The table lists 9 crystals of space group Pmn2_1 that contain silicon with their lattice parameter c and density. All values were calculated with AM05 in SIESTA.

<table>
<tr><th>crystal</th><th>c (Å)</th><th>density (g/cm³)</th></tr>
<tr><td>SiPbO4</td><td>4.445</td><td>7.51</td></tr>
<tr><td>ScVSi2</td><td>5.014</td><td>4.21</td></tr>
<tr><td>HfVSi2</td><td>5.016</td><td>8.04</td></tr>
<tr><td>ZrVSi2</td><td>5.056</td><td>5.48</td></tr>
<tr><td>HfPtSi2</td><td>5.232</td><td>11.75</td></tr>
<tr><td>NiPtSi2</td><td>5.775</td><td>9.61</td></tr>
<tr><td>CoPtSi2</td><td>5.875</td><td>9.80</td></tr>
<tr><td>PdPtSi2</td><td>6.012</td><td>10.14</td></tr>
<tr><td>TiPtSi2</td><td>6.241</td><td>8.25</td></tr>
</table>

The lattice parameter c ranges from 4.445 Å for SiPbO4 to 6.241 Å for TiPtSi2. Crystals with a larger lattice parameter c tend to have a higher density as well. The rule is not strict.

TiPtSi2 and HfPtSi2 break the pattern. With 6.241 Å against 5.232 Å, TiPtSi2 has the larger lattice parameter c. Its density of 8.25 g/cm³ is lower than the 11.75 g/cm³ of HfPtSi2. ScVSi2 and HfVSi2 have almost the same lattice parameter c: 5.014 Å and 5.016 Å. Their density differs clearly, 4.21 g/cm³ against 8.04 g/cm³.